## Comparing point defects in crystals that contain arsenic by outward shift of the neighbours, maximum shift of a host atom, defect formation energy and maximum gap near the Fermi level

Each row of the table is one of 11 point defects in crystals that contain arsenic, with its outward shift of the neighbours, maximum shift of a host atom, defect formation energy and maximum gap near the Fermi level as obtained from PBEsol calculations in VASP 6.6.1.

| crystal | crystal structure | defect | mean outward shift of neighbours (Å) | max. shift of a host atom (Å) | defect formation energy (eV) | max. gap near the Fermi level (eV) |
|---|---|---|---|---|---|---|
| AlGa5As3P3 | Pmm2 | Ga-on-P antisite (site 1 of 3), cell of 24 atoms | 0.074 | 0.08 | 2.275 | 0.589 |
| Al2In2AsP3 | Pm | P-on-As antisite, cell of 32 atoms | -0.061 | 0.07 | -0.239 | 1.038 |
| Al3In2As3P2 | R3m | P-on-As antisite (site 2 of 3), cell of 30 atoms | -0.062 | 0.06 | -0.131 | 0.881 |
| Al3In4As2P5 | R3m | P-on-As antisite (next to 1 Al and 3 In), cell of 42 atoms | -0.065 | 0.08 | -0.209 | 1.009 |
| Al2Ga4As3P3 | P3m1 | P-on-As antisite (site 3 of 3), cell of 36 atoms | -0.068 | 0.07 | -0.209 | 0.839 |
| Ga8SbAs6P | Pmm2 | P-on-As antisite (site 3 of 3), cell of 32 atoms | -0.071 | 0.07 | -0.087 | 0.353 |
| Al3Sb2As | Imm2 | As-on-Sb antisite, cell of 30 atoms | -0.148 | 0.16 | -0.537 | 1.018 |
| GaAlAs2 | Cm | As vacancy (site 6 of 6), cell of 35 atoms | -0.163 | 0.40 | 3.208 | 0.320 |
| Ga2InAsP2 | Cm | In vacancy, cell of 35 atoms | -0.256 | 0.30 | 3.827 | 0.805 |
| AlInAs2 | P-4m2 | In vacancy, −2.4% biaxial strain in the (001) plane, cell of 31 atoms | -0.383 | 0.52 | 2.817 | 0.327 |
| AlIn2As3 | I-4m2 | In vacancy, cell of 29 atoms | -0.413 | 0.50 | 3.354 | 0.304 |

Across most of the table, the crystals with a larger maximum gap near the Fermi level are the ones with a lower defect formation energy. One exception is the In vacancy in Ga2InAsP2 compared with the In vacancy in AlInAs2: its maximum gap near the Fermi level is larger, 0.805 eV against 0.327 eV, but its defect formation energy of 3.827 eV is higher than the 2.817 eV of the In vacancy in AlInAs2. The 7 crystals that contain phosphorus have a mean maximum gap near the Fermi level of 0.788 eV, against 0.492 eV for the rest. Looking at the maximum gap near the Fermi level column, the P-on-As antisite in Al2In2AsP3 comes out on top with 1.038 eV and the In vacancy in AlIn2As3 at the bottom with 0.304 eV.

Defect energies in this workflow are for neutral defects, where atoms are exchanged with the pure elements.